**Calculated maximum shift of a host atom, outward shift of the neighbours and defect formation energy of sulfur vacancies in crystals that contain sulfur**

This table covers 11 sulfur vacancies in crystals that contain sulfur. Their maximum shift of a host atom, outward shift of the neighbours and defect formation energy were obtained from calculations with MACE-MPA-0 in MACE 0.3.16.

| crystal | crystal structure | defect | max. shift of a host atom (Å) | mean outward shift of neighbours (Å) | defect formation energy (eV) |
|---|---|---|---|---|---|
| Hf2SN2 | Immm | S vacancy, cell of 24 atoms | 0.10 | 0.1 | 3.74 |
| CuIrGeS4 | Imma | S vacancy (next to 1 Cu, 1 Ge and 2 Ir), cell of 27 atoms | 0.65 | 0.2 | 2.21 |
| ZnGa4HgS8 | C2 | S vacancy (site 1 of 4), cell of 27 atoms | 0.56 | -0.1 | 2.70 |
| MgZn4SeS4 | R3m | S vacancy (site 4 of 4), cell of 29 atoms | 0.63 | -0.2 | 3.82 |
| MgS | wurtzite | S vacancy, +1.6% biaxial strain in the (0001) plane, cell of 35 atoms | 0.35 | -0.3 | 4.69 |
| AlInS3 | P6_3/mmc | S vacancy (4-fold site), cell of 29 atoms | 0.68 | 0.1 | 1.72 |
| CsLaS2 | R-3m | S vacancy, +2% biaxial strain in the (0001) plane, cell of 27 atoms | 0.24 | 0.2 | 3.99 |
| GaInS2 | – | S vacancy (next to 3 Ga), sheet, cell of 35 atoms | 0.34 | 0.3 | 2.70 |
| Cd5Se2S3 | R3m | S vacancy (site 2 of 3), cell of 29 atoms | 0.72 | -0.3 | 2.67 |
| HfSiS | P4/nmm | S vacancy, −1% biaxial strain in the (001) plane, cell of 23 atoms | 0.06 | 0.0 | 3.52 |
| Cd5Te2SeS2 | R3m | S vacancy (site 2 of 2), cell of 29 atoms | 0.91 | -0.2 | 2.32 |

Among the crystals listed, the S vacancy in Cd5Te2SeS2 has the largest maximum shift of a host atom, at 0.91 Å, and the S vacancy in HfSiS the smallest maximum shift of a host atom, at 0.06 Å. A larger maximum shift of a host atom tends to go with a lower defect formation energy, although not in every case.

Take the S vacancy in MgS and the S vacancy in HfSiS. The maximum shift of a host atom of the S vacancy in MgS is larger, 0.35 Å against 0.06 Å, but its defect formation energy, 4.69 eV, is higher than that of the S vacancy in HfSiS, 3.52 eV. The 3 crystals that contain selenium have a mean maximum shift of a host atom of 0.75 Å. For the others, the mean is 0.37 Å.

Defect energies are stated for neutral defects, with atoms exchanged against the pure elements.